### Density of states near the Fermi level and lattice parameter a of crystals of space group Im-3m: calculated values

For 19 crystals of space group Im-3m, the density of states near the Fermi level and lattice parameter a were calculated with r2SCAN, using the unnamed plane-wave code. The results are collected in the following table.

```
crystal   DOS within 0.2 eV of the Fermi level (states/eV per atom)  a (Å)
V7Ru                                                          1.361   5.95
TaAu7                                                         1.343   6.55
V7Cu                                                          1.300   5.92
Ti3Mo5                                                        1.295   6.30
NbAu7                                                         1.264   6.56
V7Pt                                                          0.928   5.98
FeAu7                                                         0.747   6.49
TiNi4Ge3                                                      0.708   5.85
Mn3AlIr4                                                      0.616   6.04
Y3ScCu4                                                       0.601   6.82
Sc4Al3Ru                                                      0.564   6.66
Mn3AlNi4                                                      0.549   5.82
Mn3AlCo4                                                      0.534   5.67
V3Mo5                                                         0.520   6.17
Mn3AlPt4                                                      0.482   6.20
InNi4Ge3                                                      0.450   5.97
AlNi4Ge3                                                      0.375   5.81
HfAl3Co4                                                      0.367   5.85
Au7Mo                                                         0.345   6.58
```

In this table, knowing the lattice parameter a of a crystal said little about its density of states near the Fermi level. The values of the density of states near the Fermi level spanned the range between Au7Mo, with 0.345 states/eV per atom, and V7Ru, with 1.361 states/eV per atom. Crystals that contain aluminium, of which there were 7, had a mean density of states near the Fermi level of 0.498 states/eV per atom, compared with 0.905 states/eV per atom for all others.